The change in volume per atom and density of states near the Fermi level shown here for 7 point defects in crystals that contain platinum come from r2SCAN calculations run in VASP.

<table>
<tr><th>crystal</th><th>crystal structure</th><th>defect</th><th>change in volume (%)</th><th>DOS within 0.4 eV of the Fermi level (states/eV per atom)</th></tr>
<tr><td>Co2NiPtSi4</td><td>Pm</td><td>6.25% Al</td><td>0.50</td><td>0.25</td></tr>
<tr><td>LaInPt</td><td>P-62m</td><td>11.1% Pb</td><td>0.49</td><td>0.58</td></tr>
<tr><td>InCuAgPt</td><td>Pmmm</td><td>12.5% Zn</td><td>0.25</td><td>0.33</td></tr>
<tr><td>Pt2SiGe</td><td>Pmn2_1</td><td>12.5% Ga</td><td>-0.28</td><td>0.24</td></tr>
<tr><td>HgPt3</td><td>Cu3Au type</td><td>Au-doped, cell of 32 atoms</td><td>-0.51</td><td>0.85</td></tr>
<tr><td>Hg4Pt</td><td>Im-3m</td><td>12.5% Mg</td><td>-1.60</td><td>0.19</td></tr>
<tr><td>La8Pt5Ir</td><td>I-4</td><td>12.5% Hf</td><td>-3.07</td><td>0.75</td></tr>
</table>

Au-doped HgPt3 comes out on top for density of states near the Fermi level with 0.85 states/eV per atom, while Hg4Pt with 12.5% Mg sits at the bottom with 0.19 states/eV per atom. Sorting by density of states near the Fermi level doesn't bring the change in volume per atom into any clear order here.